### Mean nearest-neighbour distance and band gap of crystals of two elements

What follows are the calculated mean nearest-neighbour distance and band gap of 13 crystals of two elements. The method was r2SCAN+D3(BJ), and the program was GPAW.

```
crystal	mean nearest-neighbour distance (Å)	band gap (eV)
BN (rock salt)	1.74	1.4
Se5S (P1)	2.31	1.2
TaSe5 (Cmcm)	2.52	0.0
GaTe (P6_3/mmc)	2.54	0.5
GaTe (Cm)	2.54	0.6
AsI3 (P6_3)	2.60	2.2
GaAg (CsCl type)	2.80	0.0
HfTe2 (R-3m)	2.88	0.0
SrAu5 (P6/mmm)	2.89	0.0
BaCl2 (P-62m)	3.15	5.1
KBr (rock salt)	3.27	5.2
SrTl (CsCl type)	3.49	0.0
SrMg (CsCl type)	3.61	0.0
```

In this table, the mean nearest-neighbour distance and the band gap show no clear relation. The mean nearest-neighbour distance is largest for SrMg (3.61 Å) and smallest for BN (1.74 Å).